In-plane Young's modulus, electron affinity and band gap across single layers

This table covers 8 single layers. It shows in-plane Young's modulus, electron affinity and band gap. These were computed with LDA, using SIESTA 5.4.2.

```json
[
  {"crystal": "HfS2", "in-plane Young's modulus (N/m)": 87.4, "electron affinity (eV)": 5.4, "band gap (eV)": 0.96},
  {"crystal": "LiBrO4", "in-plane Young's modulus (N/m)": 17.0, "electron affinity (eV)": 5.3, "band gap (eV)": 3.07},
  {"crystal": "SnBrN", "in-plane Young's modulus (N/m)": 118.9, "electron affinity (eV)": 4.9, "band gap (eV)": 1.44},
  {"crystal": "Tl2O", "in-plane Young's modulus (N/m)": 33.4, "electron affinity (eV)": 4.3, "band gap (eV)": 0.68},
  {"crystal": "PbClF", "in-plane Young's modulus (N/m)": 56.2, "electron affinity (eV)": 4.0, "band gap (eV)": 3.28},
  {"crystal": "InF", "in-plane Young's modulus (N/m)": 20.8, "electron affinity (eV)": 3.1, "band gap (eV)": 1.67},
  {"crystal": "AlN", "in-plane Young's modulus (N/m)": 115.4, "electron affinity (eV)": 2.5, "band gap (eV)": 3.30},
  {"crystal": "LiClO4", "in-plane Young's modulus (N/m)": 23.3, "electron affinity (eV)": 2.0, "band gap (eV)": 6.08}
]
```

LiClO4 has the largest band gap, at 6.08 eV. Tl2O has the smallest, at 0.68 eV. Crystals with a larger electron affinity mostly have a smaller band gap. LiBrO4 and Tl2O are one exception. The electron affinity of LiBrO4 is larger (5.3 eV against 4.3 eV). But its band gap is larger (3.07 eV against 0.68 eV).